CP2K was used with LDA to calculate the density of states near the Fermi level, surface energy and mean nearest-neighbour distance of the 12 films with (11-20) faces tabulated below.

| crystal | crystal structure | film | DOS within 0.2 eV of the Fermi level (states/eV per atom) | surface energy (J/m²) | mean nearest-neighbour distance (Å) |
|---|---|---|---|---|---|
| NiS(11-20) | R3m | 4.7 Å | 0.72 | 1.118 | 2.17 |
| CoSi2(11-20) | CdI2 type | 7.0 Å | 0.70 | 1.761 | 2.22 |
| VN(11-20) | WC type | 8.1 Å | 0.60 | 4.016 | 1.96 |
| NiTe2(11-20) | CdI2 type | 9.6 Å | 0.58 | 0.795 | 2.47 |
| AlNi(11-20) | R-3m | 5.4 Å | 0.57 | 2.049 | 2.37 |
| Ni2AsP(11-20) | P-6m2 | 3.5 Å | 0.48 | 1.018 | 2.20 |
| SnC(11-20) | R-3m | 3.5 Å | 0.48 | 0.893 | 1.75 |
| Al(11-20) | hcp | 5.7 Å | 0.46 | 1.060 | 2.67 |
| NiCuSb2(11-20) | P-3m1 | 14.2 Å | 0.44 | 1.048 | 2.51 |
| CdSnAs2(11-20) | R-3m | 8.0 Å | 0.43 | 0.667 | 2.68 |
| MoP(11-20) | WC type | 4.8 Å | 0.43 | 2.797 | 2.39 |
| CdSnTe2(11-20) | R-3m | 8.7 Å | 0.13 | 0.384 | 2.85 |

The values of density of states near the Fermi level span from 0.13 states/eV per atom (CdSnTe2(11-20)) up to 0.72 states/eV per atom (NiS(11-20)). Sorting the table by mean nearest-neighbour distance shows that the density of states near the Fermi level is mostly lower where the mean nearest-neighbour distance is larger, though not in every case.

The trend does not hold for CoSi2(11-20) and SnC(11-20). Although CoSi2(11-20) has the larger mean nearest-neighbour distance of the two (2.22 Å versus 1.75 Å), its density of states near the Fermi level of 0.70 states/eV per atom is higher than that of SnC(11-20) (0.48 states/eV per atom). Splitting the table, the 3 crystals that contain tin average 0.35 states/eV per atom in density of states near the Fermi level, and the remainder 0.55 states/eV per atom.